## On the distance to the site's neighbours and change in volume per atom of aluminium-doped crystals that contain oxygen

The table below lists the distance to the site's neighbours and change in volume per atom of 10 aluminium-doped crystals that contain oxygen, all calculated at the PET-OMat-S+D3(BJ) level with UPET.

\begin{tabular}{lrrrr}
\hline
crystal & crystal structure & defect & mean distance to neighbours (Å) & change in volume (\%) \\
\hline
Cd2SnO4 & Pbam & Al-doped, cell of 28 atoms & 2.055 & -2.39 \\
SrSnO3 & R-3 & Al-doped, cell of 30 atoms & 1.991 & -2.24 \\
PbO2 & Pa-3 & Al-doped, cell of 48 atoms & 1.973 & -2.76 \\
CaSnB2O6 & R-3 & Al-doped, cell of 40 atoms & 1.950 & -1.69 \\
Mg2SiSnO6 & R3 & Al-doped, cell of 70 atoms & 1.932 & 0.88 \\
ZnBe3O4 & I-42m & Al-doped, +0.5\% biaxial strain in the (001) plane, cell of 40 atoms & 1.772 & 1.98 \\
SiGeO4 & C222\_1 & Al-doped, cell of 24 atoms & 1.753 & 3.00 \\
Si2GeO6 & C2 & Al-doped, cell of 36 atoms & 1.751 & 0.04 \\
SiCO4 & P2\_1 & Al-doped, cell of 24 atoms & 1.748 & 14.85 \\
TiSiO4 & F-43m & Al-doped, cell of 24 atoms & 1.748 & 2.74 \\
\hline
\end{tabular}

The change in volume per atom and the distance to the site's neighbours broadly move in opposite directions: where the one is larger, the other is usually smaller. Compare Al-doped ZnBe3O4 with Al-doped Si2GeO6. With 1.98 % against 0.04 %, Al-doped ZnBe3O4 has a larger change in volume per atom, yet its distance to the site's neighbours of 1.772 Å is larger than the 1.751 Å of Al-doped Si2GeO6.

No crystal in the table exceeds Al-doped SiCO4 in change in volume per atom (14.85 %), and none falls below Al-doped PbO2 (-2.76 %). The 5 crystals that contain silicon have a mean change in volume per atom of 4.30 %, the remainder one of -1.42 %.